# Worked example with sheets that contain molybdenum and their ionisation energy, band gap and electron affinity

We calculated the ionisation energy, band gap and electron affinity for 8 sheets that contain molybdenum and collected the results in the table below. The method was rev-vdW-DF2, and the program was Quantum ESPRESSO 7.5.

| crystal | form | ionisation energy (eV) | band gap (eV) | electron affinity (eV) |
|---|---|---|---|---|
| CdMoTeO6 | single layer | 8.2 | 3.197 | 5.03 |
| Hg2MoO4 | 2 layers | 7.1 | 1.986 | 5.10 |
| WMoS4 | single layer | 6.0 | 1.767 | 4.27 |
| WMoTe2Se2 | single layer | 5.1 | 1.273 | 3.81 |
| MoSe2 | parallel, Se over a hollow | 5.4 | 1.230 | 4.17 |
| MoTe2 | turned 180°, Te over a hollow | 5.1 | 1.084 | 4.04 |
| MoS2 | 5 layers | 5.6 | 0.972 | 4.58 |
| WMoTe4 | 3 layers | 5.0 | 0.898 | 4.07 |

Looking down the band gap column, we found the largest value for CdMoTeO6 (3.197 eV) and the smallest for WMoTe4 (0.898 eV). The band gap and the ionisation energy tended to move together. Crystals whose band gap was larger mostly had an ionisation energy that was higher. Not all crystals followed this. Compared with MoS2, WMoTe2Se2 had a larger band gap, 1.273 eV against 0.972 eV, and still a lower ionisation energy, 5.1 eV against 5.6 eV.